These 15 crystals of space group P-6m2 that contain nitrogen are listed with their densities of states near the Fermi level, which we calculated with PBEsol in SIESTA. We used structures already relaxed with PBE and did not relax them again. The formula alone gives the mean atomic mass. It does not depend on the calculations.

| crystal | DOS within 0.2 eV of the Fermi level (states/eV per atom) | mean atomic mass (u) |
|---|---|---|
| WMoN2 | 0.444 | 76.95 |
| Sc2TaSbN4 | 0.193 | 56.08 |
| Zr2NbN3 | 0.575 | 52.90 |
| TiNbN2 | 0.634 | 42.20 |
| Sc2TaBiN4 | 0.261 | 66.98 |
| TaNbN2 | 0.198 | 75.47 |
| Sc2TaAsN4 | 0.067 | 50.23 |
| HfMoN2 | 0.373 | 75.61 |
| Ta2NbN3 | 0.055 | 82.80 |
| NbMoN2 | 0.453 | 54.22 |
| TiNb2MoN4 | 0.504 | 48.21 |
| HfTiN2 | 0.272 | 63.59 |
| NbCrN2 | 0.615 | 43.23 |
| ZrHfN2 | 0.265 | 74.43 |
| VMoN2 | 0.612 | 43.73 |

The density of states near the Fermi level spans from Ta2NbN3, at 0.055 states/eV per atom, to TiNbN2, at 0.634 states/eV per atom. On the whole, the crystals with a higher density of states near the Fermi level are the ones with a lower mean atomic mass. WMoN2 breaks this: its density of states near the Fermi level is higher than that of Sc2TaAsN4, 0.444 states/eV per atom against 0.067 states/eV per atom, yet its mean atomic mass is higher, 76.95 u against 50.23 u. Compare HfMoN2 with Sc2TaSbN4 as well. The density of states near the Fermi level is higher for HfMoN2, 0.373 states/eV per atom against 0.193 states/eV per atom, yet the mean atomic mass of HfMoN2 is higher: 75.61 u against 56.08 u for Sc2TaSbN4. Here only one element changes, down a group, and the density of states near the Fermi level rises every time: Sc2TaAsN4 0.067 states/eV per atom, Sc2TaSbN4 0.193 states/eV per atom, Sc2TaBiN4 0.261 states/eV per atom.